Results for crystals of space group R-3c: band gaps

This entry records the band gaps of 13 crystals of space group R-3c. The values came from PBE0@PBE calculations run in GPAW. Geometry: relaxed with PBE prior to the calculations recorded here. The mean atomic mass was added from the formula and did not come from the calculations.

```
crystal,mean atomic mass (u),band gap (eV)
AlF3,21.0,10.7
Al2O3,20.4,8.4
YAlO3,32.8,7.7
GaF3,31.7,7.7
Y2O3,45.2,6.9
GaBO3,25.7,6.3
CaSiO3,23.2,6.1
YGaO3,41.3,6.0
LiTaO3,47.2,5.7
Sr3LiSbO6,44.3,5.6
Ga2O3,37.5,4.8
AlInO3,38.0,4.2
HfPb4O6,100.3,3.1
```

In most cases, a crystal with a larger band gap showed a lower mean atomic mass. Y2O3 and Ga2O3 were one exception. Although Y2O3 had the larger band gap (6.9 eV, against 4.8 eV for Ga2O3), its mean atomic mass of 45.2 u was higher than the 37.5 u of Ga2O3. Averaged over the 4 crystals that contain aluminium, the band gap was 7.8 eV, against 5.8 eV for the rest.